## Properties of crystals of space group Pm-3m: density, volume per atom and density of states near the Fermi level

The following entries cover 9 crystals of space group Pm-3m. Their density, volume per atom and density of states near the Fermi level are calculated values, obtained with LDA in CP2K.

```
crystal  density (g/cm³)  volume per atom (Å³)  DOS within 0.2 eV of the Fermi level (states/eV per atom)
CaGa6                3.8                 28.54                                                        0.2
La3AlC               5.6                 26.88                                                        0.7
Sc3InB               4.5                 19.22                                                        1.0
S                    3.3                 16.10                                                        0.4
Cr3InN               8.3                 11.33                                                        1.1
MgNi3B               6.5                 10.78                                                        0.7
Cr3AlN               6.2                 10.53                                                        1.0
Cr3GaN               7.6                 10.52                                                        1.0
ZnCo3C               8.6                  9.78                                                        0.8
```

On the whole, the density is lower where the volume per atom is larger. One exception is La3AlC: its volume per atom of 26.88 Å³ is larger than the 16.10 Å³ of S, but its density, 5.6 g/cm³, is higher than that of S, 3.3 g/cm³. La3AlC takes up more volume per atom than S, yet it is denser. The explanation is the mean atomic mass, 91.14 u for La3AlC and 32.06 u for S. Density being mean atomic mass divided by volume per atom, the heavier atoms outweigh the additional volume. The density increases steadily along the series Cr3AlN 6.2 g/cm³, Cr3GaN 7.6 g/cm³, Cr3InN 8.3 g/cm³, in which one element is replaced by the next below it in its group.